Results on elastic constant C13 and volume per atom for crystals of four elements

The table below lists the elastic constant C13 and volume per atom of 8 crystals of four elements, as calculated with PET-OMat-S in UPET.

| crystal | structure | C13 (GPa) | volume per atom (Å³) |
|---|---|---|---|
| Ti3CrMo2N6 | P-6 | 131.3 | 10.31 |
| InAuTeSe | R3m | 17.3 | 32.10 |
| CdHgC2S6 | R-3 | 30.0 | 21.37 |
| Li2NbZnO4 | P-6m2 | 59.8 | 11.51 |
| In2CdSnAs4 | I-42m | 36.5 | 29.64 |
| ScTaFeCo | P4mm | 93.5 | 14.89 |
| Hg6TeSeS4 | P3m1 | 28.6 | 29.19 |
| Al4Ni3Cu2Ru | P3m1 | 81.9 | 13.86 |

The elastic constant C13 ranges from 17.3 GPa for InAuTeSe to 131.3 GPa for Ti3CrMo2N6. A larger volume per atom is, for the most part, accompanied by a lower elastic constant C13. ScTaFeCo and Li2NbZnO4 form an exception: the larger volume per atom belongs to ScTaFeCo (14.89 Å³, compared with 11.51 Å³), whereas its elastic constant C13 (93.5 GPa) is higher than that of Li2NbZnO4 (59.8 GPa).